For 6 crystals that contain zirconium, we calculated the band gaps with MS2 in VASP 6.6.1, and the results are listed in the table. Keep in mind that the structures were not relaxed with the same method: the relaxation was done with PBEsol. The mean atomic mass in the table is not a calculated result. It follows directly from the chemical formula.

\begin{tabular}{lrr}
\hline
crystal & band gap (eV) & mean atomic mass (u) \\
\hline
ZrHfTiN3 (P3m1) & 0.00 & 60 \\
ZrMoN2 (P-3m1) & 0.00 & 54 \\
Zr2HfIn3C6 (Pm) & 0.00 & 65 \\
ZrTiO4 (Cmmm) & 2.51 & 34 \\
Sr2ZrO4 (I4/mmm) & 3.50 & 47 \\
BaSrZr2O6 (Imm2) & 3.84 & 50 \\
\hline
\end{tabular}

Among the crystals that contain oxygen, of which there are 3, the band gap averages 3.28 eV. The rest of the table averages 0.00 eV. A larger band gap usually goes with a lower mean atomic mass in this table. This is a tendency, and it has exceptions. A counterexample is BaSrZr2O6, which has a larger band gap than ZrTiO4 (3.84 eV against 2.51 eV) and still a mean atomic mass that is higher (50 u against 34 u).